Crystals of two elements: mean nearest-neighbour distance, density of states near the Fermi level and density

We calculated the mean nearest-neighbour distance, density of states near the Fermi level and density of 16 crystals of two elements with PBE+D4, using VASP 6.6.1, and collected the results in the table. The formula alone determines the mean atomic mass, so that column is not a result of the calculations.

| crystal | structure | mean nearest-neighbour distance (Å) | DOS within 0.2 eV of the Fermi level (states/eV per atom) | density (g/cm³) | mean atomic mass (u) |
|---|---|---|---|---|---|
| CuCl2 | fluorite | 2.64 | 1.57 | 3.94 | 44.82 |
| CuCl2 | R-3m | 2.42 | 1.12 | 3.78 | 44.82 |
| BiSe | rock salt | 3.04 | 0.73 | 8.54 | 143.98 |
| Ba2Bi | I4/mmm | 3.61 | 0.65 | 5.97 | 161.21 |
| CuCl2 | P4/mmm | 2.24 | 0.55 | 2.97 | 44.82 |
| GaAs | rock salt | 2.65 | 0.55 | 6.43 | 72.32 |
| BiSb | zinc blende | 3.04 | 0.49 | 6.32 | 165.37 |
| BiSb | NiAs type | 3.17 | 0.45 | 8.69 | 165.37 |
| GaSe | rock salt | 2.72 | 0.40 | 6.14 | 74.35 |
| LiMg7 | P-6m2 | 3.12 | 0.39 | 1.67 | 22.13 |
| AlSb | NiAs type | 2.84 | 0.36 | 5.38 | 74.37 |
| MgZn | WC type | 2.85 | 0.31 | 4.12 | 44.84 |
| MgAg | CsCl type | 2.85 | 0.29 | 6.13 | 66.09 |
| SiC | WC type | 2.08 | 0.28 | 3.75 | 20.05 |
| GaSe | NiAs type | 2.74 | 0.28 | 6.04 | 74.35 |
| GaTe | P6_3/mmc | 2.55 | 0.02 | 5.55 | 98.66 |

CuCl2 (fluorite) has the highest density of states near the Fermi level, 1.57 states/eV per atom, and GaTe the lowest, 0.02 states/eV per atom. The density of states near the Fermi level does not follow the mean nearest-neighbour distance in any clear way here.